For each of 10 crystals of four elements, the table gives the band gap, mean nearest-neighbour distance and density of states near the Fermi level as calculated with r2SCAN in the unnamed code.

```
crystal      structure  band gap (eV)  mean nearest-neighbour distance (Å)  DOS within 0.2 eV of the Fermi level (states/eV per atom)
In2CuAg4Au        Pmm2            0.0                                 2.86                                                      0.298
Ga3InSb2P2         R3m            0.0                                 2.48                                                      0.019
MgZr2As3Cl      P4/mmm            0.0                                 2.66                                                      0.238
LiZrNbCu          Pmm2            0.0                                 2.63                                                      0.708
Al3PtRhRu         P4mm            0.0                                 2.57                                                      0.202
LaRh2B2C        I4/mmm            0.0                                 1.95                                                      0.331
Ti2Pt3Ir3B2       P4mm            0.0                                 2.18                                                      0.436
CuAgPdSn          Pmmm            0.0                                 2.77                                                      0.342
ZrTaCN             R3m            0.0                                 2.23                                                      0.293
ZrTiNb2N4         P4mm            0.0                                 2.17                                                      0.418
```

In this table the density of states near the Fermi level and the mean nearest-neighbour distance show no clear relation. Compare In2CuAg4Au and ZrTaCN: the density of states near the Fermi level differs little (0.298 states/eV per atom against 0.293 states/eV per atom), while the mean nearest-neighbour distance differs markedly (2.86 Å against 2.23 Å). The mean nearest-neighbour distance ranges from 1.95 Å for LaRh2B2C to 2.86 Å for In2CuAg4Au.